# Computed density of states near the Fermi level and defect formation energy across point defects in crystals that contain nickel

Calculations with PBE, carried out in VASP, give the density of states near the Fermi level and defect formation energy of the 10 point defects in crystals that contain nickel listed below.

```
crystal      crystal structure                                                                         defect  DOS within 0.4 eV of the Fermi level (states/eV per atom)  defect formation energy (eV)
Ni7IrSi6Ge2                 Pm                                              Si interstitial, cell of 33 atoms                                                       0.31                         2.586
Ni2PdPtSi4                  Pm                                            Si-on-Pt antisite, cell of 32 atoms                                                       0.35                         2.973
Al3Ni2                   P-3m1                                     Al vacancy (6-fold site), cell of 29 atoms                                                       0.35                         1.797
LaYNi2C4                  Pmm2                                             La-on-Y antisite, cell of 32 atoms                                                       0.38                         0.227
La2ZnNiSb4               P-4m2                                            Sb-on-Ni antisite, cell of 32 atoms                                                       0.40                         2.248
Co2Ni3PtSi6                 Pm                              Co-on-Si antisite (site 2 of 6), cell of 24 atoms                                                       0.52                         1.593
AlNiCu                    P3m1                                            Al-on-Ni antisite, cell of 27 atoms                                                       0.53                        -0.463
AlNi                      R-3m  Ni-on-Al antisite, +1.6% biaxial strain in the (0001) plane, cell of 32 atoms                                                       0.56                         1.325
MnInNi2                Heusler                                                   Mn vacancy, cell of 31 atoms                                                       0.71                         1.445
Ni2Pd                CdI2 type                                            Ni-on-Pd antisite, cell of 27 atoms                                                       1.51                        -0.201
```

Of all the entries, the Ni-on-Pd antisite in Ni2Pd reaches the highest density of states near the Fermi level and the Si interstitial in Ni7IrSi6Ge2 the lowest density of states near the Fermi level, at 1.51 states/eV per atom and 0.31 states/eV per atom respectively. A tendency can be seen for the defect formation energy to be lower in crystals whose density of states near the Fermi level is higher. The Co-on-Si antisite in Co2Ni3PtSi6 and the La-on-Y antisite in LaYNi2C4 run against this tendency: the density of states near the Fermi level of the Co-on-Si antisite in Co2Ni3PtSi6 is higher (0.52 states/eV per atom against 0.38 states/eV per atom), yet its defect formation energy is higher (1.593 eV against 0.227 eV). Energies of the defects are given for atoms exchanged with the pure elements, and the defects themselves are neutral.